## Calculated band gap, volume per atom and density for crystals of space group I-4m2 that contain nitrogen

Here we list band gap, volume per atom and density for 10 crystals of space group I-4m2 that contain nitrogen. The calculations used PBE and were run in GPAW 26.7.0. The mean atomic mass is given by the formula of each crystal. It is not a result of the calculations.

| crystal | band gap (eV) | mean atomic mass (u) | volume per atom (Å³) | density (g/cm³) |
|---|---|---|---|---|
| ZrHfTi2N4 | 0.0 | 52.68 | 10.87 | 8.049 |
| Ga2InN3 | 0.5 | 49.38 | 13.33 | 6.152 |
| In3As2N | 0.0 | 84.72 | 24.22 | 5.807 |
| K3NaCu4Mo4N8 | 0.0 | 44.52 | 16.43 | 4.499 |
| Al2GaN3 | 2.9 | 27.62 | 11.19 | 4.098 |
| AlB2N3 | 3.2 | 15.10 | 7.41 | 3.384 |
| CsKINO8 | 0.0 | 36.74 | 19.85 | 3.074 |
| CaMgNCl | 1.3 | 28.46 | 17.56 | 2.691 |
| K2INO8 | 0.0 | 28.92 | 18.30 | 2.625 |
| CaMgHN | 1.4 | 19.85 | 13.55 | 2.432 |

CaMgNCl and K2INO8 are close in mean atomic mass, with 28.46 u and 28.92 u. Still, their values of band gap are far apart, 1.3 eV and 0.0 eV. The table shows a trend. Where the mean atomic mass is higher, the band gap is mostly smaller. Ga2InN3 is an exception. Its mean atomic mass is higher than that of K2INO8 (49.38 u against 28.92 u). Yet its band gap is larger: 0.5 eV against 0.0 eV. 3 crystals in the table contain potassium. Their mean band gap is 0.0 eV, against 1.3 eV for the rest.